The following table contains calculated values of the effective electron mass and effective hole mass for 9 crystals of two elements. The calculations were carried out in CP2K with LDA. The crystal structures had been relaxed with PBE+D3(BJ) before these calculations.

| crystal | electron mass (mₑ) | hole mass (mₑ) |
|---|---|---|
| MoS2 (R3m) | 0.598 | 0.66 |
| MoSe2 (R3m) | 0.545 | 0.82 |
| VCl2 (C2/m) | 1.559 | 2.40 |
| Sb2Te3 (Pnma) | 0.197 | 1.27 |
| V2O5 (Pmmn) | 2.788 | 3.07 |
| GaS (P6_3mc) | 0.170 | 0.35 |
| PbI2 (CdI2 type) | 0.281 | 0.61 |
| GaSe (P6_3mc) | 0.084 | 0.16 |
| InS (C2/m) | 0.257 | 0.29 |

As a rule, the crystals with the larger effective electron mass are also those with the larger effective hole mass. This does not hold for MoS2 and Sb2Te3. The effective electron mass of MoS2 is larger (0.598 mₑ against 0.197 mₑ), but its effective hole mass is smaller (0.66 mₑ against 1.27 mₑ). The largest effective hole mass in the table is found for V2O5 (3.07 mₑ), the smallest for GaSe (0.16 mₑ).